Values of Fermi velocity and density of states near the Fermi level in crystals that contain germanium

This table covers 6 crystals that contain germanium. Their Fermi velocity and density of states near the Fermi level were obtained from calculations with revTPSS in VASP. The geometries used here come from an earlier relaxation with PBE. The mean atomic mass is not a calculated result but follows directly from the chemical formula.

| crystal | structure | mean Fermi velocity (×10⁵ m/s) | mean atomic mass (u) | DOS within 0.2 eV of the Fermi level (states/eV per atom) |
|---|---|---|---|---|
| PdRuSiGe | P4mm | 4.331 | 77.05 | 0.361 |
| PtRuSiGe | P4mm | 4.502 | 99.22 | 0.395 |
| TaGe2B | R3m | 5.293 | 84.25 | 0.750 |
| NbGe2B | R3m | 6.580 | 62.24 | 0.331 |
| TaGe | P6_3/mmc | 3.819 | 126.79 | 0.889 |
| Si2GeC | P3m1 | 5.165 | 35.20 | 0.244 |

Where the mean atomic mass is higher, the density of states near the Fermi level is usually higher too. One departure from the trend concerns PtRuSiGe and TaGe2B. The mean atomic mass is 99.22 u for PtRuSiGe and 84.25 u for TaGe2B, while the density of states near the Fermi level is 0.395 states/eV per atom and 0.750 states/eV per atom respectively, so the density of states near the Fermi level of PtRuSiGe is lower. A mean density of states near the Fermi level of 0.333 states/eV per atom applies to the 3 crystals that contain silicon, while the rest average 0.657 states/eV per atom.